## Calculated maximum zone-centre phonon frequency without LO shift, Poisson's ratio and transverse speed of sound for crystals of three elements

For 16 crystals of three elements, the maximum zone-centre phonon frequency without LO shift, Poisson's ratio and transverse speed of sound were calculated with SevenNet-0 in SevenNet. The results are listed in the table below.

| crystal | max. phonon at Γ, no LO shift (cm⁻¹) | Poisson's ratio | transverse speed of sound (km/s) |
|---|---|---|---|
| NiAg2Sn (Pm) | 200.35 | 0.44 | 1.045 |
| GdPtBi (P4_2/mmc) | 135.45 | 0.39 | 1.339 |
| ScHgF4 (R-3m) | 467.24 | 0.43 | 1.373 |
| NiPtSi (half-Heusler) | 332.96 | 0.43 | 1.586 |
| Zn3Te2Se (I-4m2) | 190.59 | 0.34 | 1.773 |
| CoPdGe (P4/nmm) | 266.58 | 0.41 | 1.809 |
| BeNiPt2 (P4/mmm) | 311.68 | 0.40 | 1.842 |
| Hf8C3N3 (Cm) | 625.07 | 0.31 | 2.604 |
| Co3Ni4Cu (P2/m) | 283.91 | 0.35 | 2.678 |
| MgZn6O7 (Cm) | 557.84 | 0.36 | 2.740 |
| TaW2C3 (P-6m2) | 646.14 | 0.34 | 2.865 |
| Ta2NbP3 (Amm2) | 296.15 | 0.30 | 2.905 |
| YTaO4 (P2_1) | 763.86 | 0.30 | 3.116 |
| NbAlO4 (Imm2) | 929.90 | 0.39 | 3.143 |
| ZnGeN2 (R3m) | 740.85 | 0.31 | 3.386 |
| Ti6C5N (P-3m1) | 701.86 | 0.27 | 5.553 |

Sorted by maximum zone-centre phonon frequency without LO shift, the crystals fall roughly into the same order by transverse speed of sound. A higher maximum zone-centre phonon frequency without LO shift usually comes with a higher transverse speed of sound. ScHgF4 and Co3Ni4Cu run against this tendency. Although the maximum zone-centre phonon frequency without LO shift of ScHgF4 is higher, 467.24 cm⁻¹ as against 283.91 cm⁻¹, its transverse speed of sound (1.373 km/s) is lower than that of Co3Ni4Cu (2.678 km/s). No crystal in the table exceeds the maximum zone-centre phonon frequency without LO shift of NbAlO4, which is 929.90 cm⁻¹, and none falls below that of GdPtBi, which is 135.45 cm⁻¹. The mean maximum zone-centre phonon frequency without LO shift is 750.53 cm⁻¹ for the 3 crystals that contain oxygen and 399.91 cm⁻¹ for all others.